Quantum ESPRESSO calculations with rVV10 supplied the volume per atom and band gap of the 9 crystals that contain silicon tabulated below.

```
crystal  structure  volume per atom (Å³)  band gap (eV)
SiO2        rutile                  8.15           4.87
SiC3          P3m1                  8.31           1.55
SnSiO4        Cmmm                 10.32           1.65
RuSi     CsCl type                 12.89           0.00
TiSi2O6       C222                 15.99           4.09
SiGe3C2       P3m1                 16.08           0.00
CaSi2       P6/mmm                 20.80           0.00
SiGe           R3m                 22.07           0.48
SiGe2C       P-6m2                 22.62           0.00
```

A mean band gap of 3.54 eV holds for the 3 crystals that contain oxygen. For the remaining crystals it is 0.34 eV. In most cases, a crystal whose band gap is larger has a smaller volume per atom. SiGe runs against this tendency: its band gap of 0.48 eV is larger than that of RuSi (0.00 eV), yet its volume per atom, 22.07 Å³, is larger than the 12.89 Å³ of RuSi.